## Calculated mean nearest-neighbour distance and band gap of crystals that contain boron

This page collects mean nearest-neighbour distance and band gap for 11 crystals that contain boron. All values come from LDA calculations in CP2K.

| crystal | structure | mean nearest-neighbour distance (Å) | band gap (eV) |
|---|---|---|---|
| Ga2InB3As6 | P3m1 | 2.26 | 0.0 |
| AlGa2BSb4 | R3m | 2.48 | 0.0 |
| BP | Fmm2 | 1.83 | 0.0 |
| ScAlB2N4 | P3m1 | 1.66 | 1.8 |
| B6PN5 | P-62m | 1.49 | 0.9 |
| AlB3N4 | Amm2 | 1.59 | 3.2 |
| YAg2B2C | I4/mmm | 1.93 | 0.0 |
| GaBN2 | R3m | 1.64 | 2.8 |
| CoB | Pnma | 1.93 | 0.0 |
| B2PN | P-4m2 | 1.72 | 0.5 |
| GaBSb2 | R3m | 2.36 | 0.0 |

The mean nearest-neighbour distance ranges from 1.49 Å for B6PN5 to 2.48 Å for AlGa2BSb4. Crystals with a larger band gap mostly have a smaller mean nearest-neighbour distance. Compare GaBN2 with B6PN5: GaBN2 has the larger band gap, 2.8 eV against 0.9 eV, while its mean nearest-neighbour distance of 1.64 Å is larger than the 1.49 Å of B6PN5.

As a rule, LDA underestimates band gaps compared with measurement.